I calculated the mean nearest-neighbour distance and density of 13 crystals of space group R-3 with PET-OMat-S+D3(BJ), running UPET, and set out the values in the table below. Note that only the mean atomic mass is not calculated here: it is determined by the formula.

```
crystal    mean nearest-neighbour distance (Å)  density (g/cm³)  mean atomic mass (u)
Ti3SiO8                                 1.8603            4.585                 24.97
MgSnO3                                  2.0513            5.532                 38.20
MgGeO3                                  1.9078            4.872                 28.99
Na2SnTeO6                               2.0207            5.465                 38.83
AgBiP2Se6                               2.3350            5.693                 85.26
GeSbTe3                                 2.6756            6.128                115.44
Li8HfO6                                 1.9092            4.262                 22.00
Li8PbO6                                 1.9134            4.388                 23.91
In6WO12                                 2.0407            7.367                 56.04
ZrHf2S6                                 2.5391            5.471                 71.17
AlGaO3                                  1.8872            5.199                 28.94
Cu2GeCl6                                2.2314            3.587                 45.82
MgSiO3                                  1.8180            3.761                 20.08
```

The highest density in the table belongs to In6WO12 and the lowest to Cu2GeCl6. On the whole, crystals with a higher mean atomic mass also have a higher density, although the rule is not without exceptions. Consider Cu2GeCl6 and Ti3SiO8. The mean atomic mass is 45.82 u for Cu2GeCl6 and 24.97 u for Ti3SiO8, so Cu2GeCl6 has the higher mean atomic mass. Its density, however, is lower: 3.587 g/cm³, as against 4.585 g/cm³. Comparing Cu2GeCl6 with Ti3SiO8, the heavier atoms of Cu2GeCl6 are outweighed by the larger space they fill. With a volume per atom of 21.216 Å³ against 9.045 Å³, Cu2GeCl6 ends up as the less dense crystal. A further exception concerns AgBiP2Se6 and In6WO12: AgBiP2Se6 has the higher mean atomic mass (85.26 u against 56.04 u), yet its density of 5.693 g/cm³ is lower than the 7.367 g/cm³ of In6WO12. Although its atoms are heavier, AgBiP2Se6 is the less dense of the two because they take up more room, with a volume per atom of 24.871 Å³ against 12.631 Å³ for In6WO12. Going down the group in the series MgSiO3 3.761 g/cm³, MgGeO3 4.872 g/cm³, MgSnO3 5.532 g/cm³, I find that the density increases at every step.